The formation energy, volume per atom and density of states near the Fermi level shown here for 6 crystals that contain aluminium were obtained by calculation, with r2SCAN+D3(BJ)+SOC as the method and the unnamed code as the program. The mean atomic mass comes straight from the formula and is not an outcome of the calculations.

```
crystal,structure,mean atomic mass (u),formation energy (eV/atom),volume per atom (Å³),DOS within 0.2 eV of the Fermi level (states/eV per atom)
Al2RuMo5,P-4m2,79,-0.25,14.714,0.5
Al7Ru,Cmmm,36,-0.20,14.752,0.4
Al2WMo5,P-4m2,90,-0.23,14.971,0.4
Al7Cu,Cmmm,32,-0.01,15.059,0.3
Al7Ir,Cmmm,48,-0.25,14.792,0.3
Al7Ag,Cmmm,37,0.03,15.911,0.3
```

There is a tendency here: where the volume per atom is larger, the formation energy is mostly higher as well. One exception is Al2WMo5 compared with Al7Ru. Although the volume per atom of Al2WMo5 is larger, at 14.971 Å³ against 14.752 Å³, its formation energy of -0.23 eV/atom is lower than the -0.20 eV/atom of Al7Ru.